A table of crystals of four elements with their Fermi velocity, degree of spin polarisation near the Fermi level and net spin moment per atom

Calculations with PBEsol in GPAW 26.7.0 supply the Fermi velocity, degree of spin polarisation near the Fermi level and net spin moment per atom of 9 crystals of four elements, and these values make up the table below. The structures on which these results rest had been relaxed with PBE beforehand. The mean atomic mass in the table is not a result of the calculations. It follows directly from the chemical formula.

| crystal | mean Fermi velocity (×10⁵ m/s) | degree of spin polarisation (%) | net moment per atom (μB) | mean atomic mass (u) |
|---|---|---|---|---|
| FeNiPdPt (Pmmm) | 3.03 | 56.11 | 1.18 | 104.01 |
| FeNiPtW (P4mm) | 3.22 | 36.37 | 0.83 | 123.36 |
| MnCoNiPt (P4mm) | 1.94 | 1.32 | 1.23 | 91.91 |
| FeNiPtMo (P4mm) | 3.13 | 31.98 | 0.84 | 101.39 |
| AlCoCuPt (P4mm) | 2.58 | 46.53 | 0.27 | 86.14 |
| CoNiPdPt (P4mm) | 3.21 | 63.69 | 0.82 | 104.78 |
| MnFeNiPt (Pmmm) | 2.99 | 34.21 | 1.77 | 91.14 |
| CoNiCuPt (P4mm) | 2.98 | 56.18 | 0.61 | 94.06 |
| MnZnPI (P3m1) | 2.78 | 31.38 | 1.22 | 69.55 |

A general tendency may be observed here: the larger the net spin moment per atom, the lower, as a rule, the degree of spin polarisation near the Fermi level. The tendency does not hold in every case. Compare FeNiPdPt and FeNiPtW: the former has the larger net spin moment per atom (1.18 μB against 0.83 μB), but its degree of spin polarisation near the Fermi level is higher (56.11 % against 36.37 %). The tendency also fails for CoNiPdPt compared with AlCoCuPt. The net spin moment per atom of CoNiPdPt is larger, 0.82 μB as opposed to 0.27 μB, yet CoNiPdPt has the higher degree of spin polarisation near the Fermi level, 63.69 % as against 46.53 %. Of the crystals in the table, MnFeNiPt has the largest net spin moment per atom, at 1.77 μB, and AlCoCuPt the smallest, at 0.27 μB. These calculations say nothing about whether all of the crystals can be made. Some are purely hypothetical and exist only on paper.